**Computed change in volume per atom, maximum gap near the Fermi level and distance to the site's neighbours across point defects in crystals that contain oxygen**

The calculations used PBE in Quantum ESPRESSO 7.5 and cover 6 point defects in crystals that contain oxygen. For each, the table gives the change in volume per atom, maximum gap near the Fermi level and distance to the site's neighbours.

```
crystal    crystal structure                      defect  change in volume (%)  max. gap near the Fermi level (eV)  mean distance to neighbours (Å)
ScAlGa2O6                 R3  Mg-doped, cell of 40 atoms                  −0.5                               3.769                             2.11
ZnO                 wurtzite   S-doped, cell of 36 atoms                   2.8                               0.741                             2.26
HfTiPb2O6               Pmm2                     16.7% F                   0.7                               2.417                             2.06
KNbO3                    R3m                    4.76% Cl                   3.1                               1.631                             2.55
Sr2TiSnO6               I4/m  Sb-doped, cell of 40 atoms                   0.8                               1.907                             2.11
SiGeN2O                   Cm  Al-doped, cell of 30 atoms                   2.6                               3.154                             1.83
```

- The change in volume per atom is largest for KNbO3 with 4.76% Cl and smallest for Mg-doped ScAlGa2O6.
- On the whole, the change in volume per atom and the maximum gap near the Fermi level move in opposite directions, with a larger change in volume per atom mostly matching a smaller maximum gap near the Fermi level.
- KNbO3 with 4.76% Cl and S-doped ZnO run against this tendency. KNbO3 with 4.76% Cl has the larger change in volume per atom of the two (3.1 % against 2.8 %), yet its maximum gap near the Fermi level is larger (1.631 eV against 0.741 eV).